For each of 14 crystals that contain oxygen, the table gives mean nearest-neighbour distance and density. Values are results of CHGNet 0.3.0 calculations carried out with the chgnet package. Calculations of this type do not show that all of these crystals can be made. Some have not been made and exist only on paper.

```
crystal	mean nearest-neighbour distance (Å)	density (g/cm³)
La3YO6 (Pm)	2.350	6.2
Ba2TaBiO6 (R-3)	2.203	7.8
La2HfCoO6 (Fm-3m)	2.189	7.7
La2TiNiO6 (Fm-3m)	2.112	6.5
HfO2 (P4_2/nmc)	2.059	10.3
AlCuO2 (R-3m)	2.032	5.4
Hf2TiTaO8 (P2)	2.013	7.3
LaAl2FeO6 (I-42m)	1.984	5.5
TiWO5 (Pmma)	1.904	6.1
MgTi2O5 (Cmcm)	1.902	3.6
KMgCO3F (P-6m2)	1.693	2.6
TiSi2O6 (C2)	1.651	2.3
ZnCO3 (R-3c)	1.467	4.2
LiNO3 (R-3c)	1.452	2.2
```

At the upper end of the mean nearest-neighbour distance range is La3YO6 with 2.350 Å. At the lower end is LiNO3 with 1.452 Å. The mean nearest-neighbour distance and the density broadly rise together: a larger mean nearest-neighbour distance usually comes with a higher density. La3YO6 and HfO2 do not follow this tendency. La3YO6 has the larger mean nearest-neighbour distance (2.350 Å against 2.059 Å), but its density (6.2 g/cm³) is lower than that of HfO2 (10.3 g/cm³). A similar mean nearest-neighbour distance does not imply a similar density: HfO2 and AlCuO2 have mean nearest-neighbour distances of 2.059 Å and 2.032 Å, but densities of 10.3 g/cm³ and 5.4 g/cm³.